Here we collect 8 films with (110) faces that contain cobalt and their density of states near the Fermi level, maximum atomic spin moment and work function. Every value was calculated with PBE, using GPAW.

```
crystal,crystal structure,film,DOS within 0.2 eV of the Fermi level (states/eV per atom),max. spin moment of an atom (μB),work function (eV)
TiMnCo2(110),Heusler,4.1 Å,1.0,3.12,4.3
FeCo(110),–,"10 Å, Fe at the surface",0.7,2.87,4.8
Fe2CoAg(110),Pmmm,4.3 Å,1.1,2.82,4.5
Fe3Co2(110),–,"10 Å, Co at the surface",0.9,2.56,4.8
CoRu2Sn(110),Heusler,4.4 Å,1.5,1.70,4.5
Co2RhRu(110),P4/mmm,5.6 Å,2.1,1.58,4.8
AlCo2B(110),–,"8 Å, B at the surface",0.7,1.12,4.7
HfCoSi(110),half-Heusler,6.1 Å,0.9,0.00,4.0
```

The maximum atomic spin moment ranges from 0.00 μB for HfCoSi(110) up to 3.12 μB for TiMnCo2(110). There is no clear pattern linking the work function to the maximum atomic spin moment in this table. Looking at the 3 crystals that contain iron, their maximum atomic spin moment averages 2.75 μB. The other crystals average 1.50 μB.